The table below lists the surface energy and density of states near the Fermi level of 15 films that contain tellurium. All values were calculated with PBEsol in VASP.

| crystal | crystal structure | film | surface energy (J/m²) | DOS within 0.2 eV of the Fermi level (states/eV per atom) |
|---|---|---|---|---|
| ZrTe(10-10) | NiAs type | 12.8 Å | 1.0 | 0.67 |
| CrFeTeSe(11-20) | P3m1 | 7.7 Å | 0.8 | 0.82 |
| ReMoTe2S2(110) | Imm2 | 15.1 Å | 0.6 | 0.31 |
| ZnCrTe2(11-20) | R-3m | 7.9 Å | 0.6 | 0.43 |
| MnPdTe2(10-10) | P-3m1 | 10.7 Å | 0.6 | 0.54 |
| AuSbTe2(11-20) | R3m | 8.3 Å | 0.5 | 0.59 |
| AgSbTe2(11-20) | R-3m | 6.4 Å | 0.5 | 0.44 |
| ZnCuTe2(11-20) | P3m1 | 6.2 Å | 0.4 | 0.75 |
| Eu2TeS(110) | P4/mmm | 6.1 Å | 0.4 | 2.96 |
| GeSb2Te2Se2(11-20) | R-3m | 8.5 Å | 0.4 | 0.32 |
| Fe2TeSe(100) | Pmmn | 3.9 Å | 0.3 | 1.06 |
| GaIn2Te3(100) | C2/m | 19.2 Å | 0.3 | 0.43 |
| HfWTe8(100) | P422 | 19.4 Å | 0.2 | 0.52 |
| SnTe2(001) | Pa-3 | 11.2 Å | 0.2 | 0.36 |
| PtSnTe4(100) | C2/m | 10.9 Å | 0.1 | 0.35 |

At 2.96 states/eV per atom, the density of states near the Fermi level of Eu2TeS(110) is the highest in the table. At the other end stands ReMoTe2S2(110), with 0.31 states/eV per atom. Within this set, knowing the surface energy of a crystal says little about its density of states near the Fermi level.